The table covers 9 point defects in crystals that contain tungsten. Its columns give the defect formation energy and density of states near the Fermi level, computed with PBEsol in Quantum ESPRESSO 7.5.

```
crystal       crystal structure                                               defect  defect formation energy (eV)  DOS within 0.4 eV of the Fermi level (states/eV per atom)
WMoN2                      P3m1            W vacancy (site 2 of 2), cell of 31 atoms                        -0.767                                                      0.362
Al10WMo                    P312           Al vacancy (site 5 of 5), cell of 35 atoms                         2.163                                                      0.282
ZrW2                cubic Laves                          W vacancy, cell of 23 atoms                         4.218                                                      0.746
TiWN                       P3m1                          W vacancy, cell of 26 atoms                         2.138                                                      0.447
W3Si4Ge2                   Fmm2  W vacancy (next to 2 Ge and 8 Si), cell of 26 atoms                         2.988                                                      0.187
TaWMoP3                    P3m1                          W vacancy, cell of 23 atoms                         2.166                                                      0.393
HfWSi4Sn2O16              P-4m2    Hf-on-Si antisite (site 2 of 3), cell of 24 atoms                        -0.419                                                      0.186
WP                      WC type                          W vacancy, cell of 35 atoms                         1.119                                                      0.390
ZrHf2W3N6                   P-6            W vacancy (6-fold site), cell of 35 atoms                         2.617                                                      0.175
```

Do not look for a pattern between density of states near the Fermi level and defect formation energy here. The table shows none. All defects here are neutral. Atoms are exchanged with the pure elements when computing their energies.